**Density of states near the Fermi level, mean nearest-neighbour distance, maximum zone-centre phonon frequency without LO shift and band gap of crystals that contain hydrogen**

The following table contains calculated density of states near the Fermi level, mean nearest-neighbour distance, maximum zone-centre phonon frequency without LO shift and band gap for 7 crystals that contain hydrogen. The calculations used LDA as implemented in GPAW 26.7.0.

```json
[
  {"crystal": "CaYGeH", "structure": "P-6m2", "DOS within 0.2 eV of the Fermi level (states/eV per atom)": 0.13, "mean nearest-neighbour distance (Å)": 2.4481, "max. phonon at Γ, no LO shift (cm⁻¹)": 1283, "band gap (eV)": 0.0},
  {"crystal": "Ag2H", "structure": "CdI2 type", "DOS within 0.2 eV of the Fermi level (states/eV per atom)": 0.14, "mean nearest-neighbour distance (Å)": 2.0940, "max. phonon at Γ, no LO shift (cm⁻¹)": 459, "band gap (eV)": 0.0},
  {"crystal": "CaScGeH", "structure": "P-6m2", "DOS within 0.2 eV of the Fermi level (states/eV per atom)": 0.14, "mean nearest-neighbour distance (Å)": 2.3354, "max. phonon at Γ, no LO shift (cm⁻¹)": 1159, "band gap (eV)": 0.0},
  {"crystal": "Li2H", "structure": "CdI2 type", "DOS within 0.2 eV of the Fermi level (states/eV per atom)": 0.20, "mean nearest-neighbour distance (Å)": 1.9778, "max. phonon at Γ, no LO shift (cm⁻¹)": 751, "band gap (eV)": 0.0},
  {"crystal": "TaH2", "structure": "fluorite", "DOS within 0.2 eV of the Fermi level (states/eV per atom)": 0.35, "mean nearest-neighbour distance (Å)": 1.9337, "max. phonon at Γ, no LO shift (cm⁻¹)": 1339, "band gap (eV)": 0.0},
  {"crystal": "VH2", "structure": "fluorite", "DOS within 0.2 eV of the Fermi level (states/eV per atom)": 0.44, "mean nearest-neighbour distance (Å)": 1.7912, "max. phonon at Γ, no LO shift (cm⁻¹)": 1401, "band gap (eV)": 0.0},
  {"crystal": "TiH2", "structure": "fluorite", "DOS within 0.2 eV of the Fermi level (states/eV per atom)": 0.55, "mean nearest-neighbour distance (Å)": 1.8802, "max. phonon at Γ, no LO shift (cm⁻¹)": 1342, "band gap (eV)": 0.0}
]
```

In general, the mean nearest-neighbour distance is smaller where the density of states near the Fermi level is higher. Contrary to this tendency, the mean nearest-neighbour distance of TiH2 (1.8802 Å) is larger than that of VH2 (1.7912 Å), even though the density of states near the Fermi level of TiH2 (0.55 states/eV per atom) is higher than that of VH2 (0.44 states/eV per atom). The largest and smallest values of the mean nearest-neighbour distance are those of CaYGeH (2.4481 Å) and VH2 (1.7912 Å).